### Notes on minimum direct gap and effective electron mass of crystals of space group C2/m

This table holds the minimum direct gap and effective electron mass of 6 crystals of space group C2/m, calculated with PBEsol in GPAW. I did not relax the structures with the method used for these numbers. They were relaxed with r2SCAN first. The mean atomic mass column comes straight from the formula, not from the calculations.

| crystal | minimum direct gap (eV) | mean atomic mass (u) | electron mass (mₑ) |
|---|---|---|---|
| ScInCu2O4 | 1.3 | 44 | 0.5 |
| NaPSe2 | 0.6 | 53 | 0.5 |
| YScInN3 | 1.0 | 48 | 0.4 |
| Mg2GeSn2O8 | 1.7 | 37 | 0.3 |
| Zn2GeSn2O8 | 1.2 | 44 | 0.2 |
| Cd2GeSn2O8 | 0.7 | 51 | 0.2 |

Of all entries, Mg2GeSn2O8 comes out with the largest minimum direct gap (1.7 eV). The smallest minimum direct gap is that of NaPSe2, at 0.6 eV. Sorting by minimum direct gap roughly reverses the order by mean atomic mass, since larger minimum direct gaps tend to come with lower mean atomic masses.